**Calculated volume per atom and density for crystals that contain germanium**

Below are 8 crystals that contain germanium. Their volume per atom and density come from GFN1-xTB calculations carried out in tblite. The mean atomic mass was obtained from the chemical formula rather than from the calculations.

```
crystal    structure  mean atomic mass (u)  volume per atom (Å³)  density (g/cm³)
Si3GeC4         P3m1                    26                 11.72              3.6
Si5Ge7          P3m1                    54                 23.28              3.9
SiGe2          P-3m1                    58                 23.43              4.1
SiGe3           Imm2                    61                 23.74              4.3
Si5Ge2Sn3        R3m                    64                 25.41              4.2
Ge7C           P-43m                    65                 21.26              5.1
Ge5Sn           P3m1                    80                 25.58              5.2
Ge2Sn          P-3m1                    88                 27.11              5.4
```

The highest density belongs to Ge2Sn, at 5.4 g/cm³. The lowest belongs to Si3GeC4, at 3.6 g/cm³. A higher density tends to go with a higher mean atomic mass in this table. The tendency does not hold for SiGe3 and Si5Ge2Sn3. Although SiGe3 has the higher density, 4.3 g/cm³ compared with 4.2 g/cm³, its mean atomic mass of 61 u is lower than the 64 u of Si5Ge2Sn3. The 5 crystals that contain silicon have a mean density of 4.0 g/cm³, the others one of 5.2 g/cm³.